The Debye temperature and longitudinal speed of sound of 15 crystals that contain hafnium, calculated at the PET-OMat-S level with UPET, are listed in the table. The values of the mean atomic mass are derived from the composition alone and are not results of the calculations.

```
crystal      structure  mean atomic mass (u)  elastic Debye temperature (K)  longitudinal speed of sound (km/s)
LuZrHf2           Pmm2                   156                            256                                 3.8
HfTaSi          P3_212                   129                            314                                 4.6
ZrHf2N4             Pm                    72                            317                                 5.0
HfTaSi3Ge           Cm                    86                            360                                 5.0
Hf4Al2CN         P-3m1                    99                            397                                 5.1
HfNbSi2           Pmmm                    82                            351                                 5.2
BaHfTi2O6           R3                    51                            406                                 5.7
HfO2            Pca2_1                    70                            481                                 5.8
HfTaNb2N4         P2/m                    75                            417                                 6.0
Hf3TiN4          Pm-3m                    80                            517                                 6.2
Hf2TiCrN4         P2/m                    64                            550                                 6.3
ZrHf2TiC2N2       P3m1                    69                            534                                 6.4
Hf2TaNb2C5        C2/m                    78                            583                                 6.8
ZrHf2MoC4         C2/m                    74                            598                                 6.9
Zr3HfC2N2         Pmm2                    63                            612                                 7.2
```

A broad positive correlation between Debye temperature and longitudinal speed of sound is observed, with a higher Debye temperature mostly going together with a higher longitudinal speed of sound. One counterexample is found in HfTaSi3Ge, whose Debye temperature is higher than that of HfNbSi2 (360 K against 351 K) while its longitudinal speed of sound is lower (5.0 km/s against 5.2 km/s). The mean longitudinal speed of sound is 6.5 km/s for the 5 members that contain carbon and 5.4 km/s for the remainder of the set. The highest longitudinal speed of sound is found for Zr3HfC2N2 (7.2 km/s), the lowest for LuZrHf2 (3.8 km/s).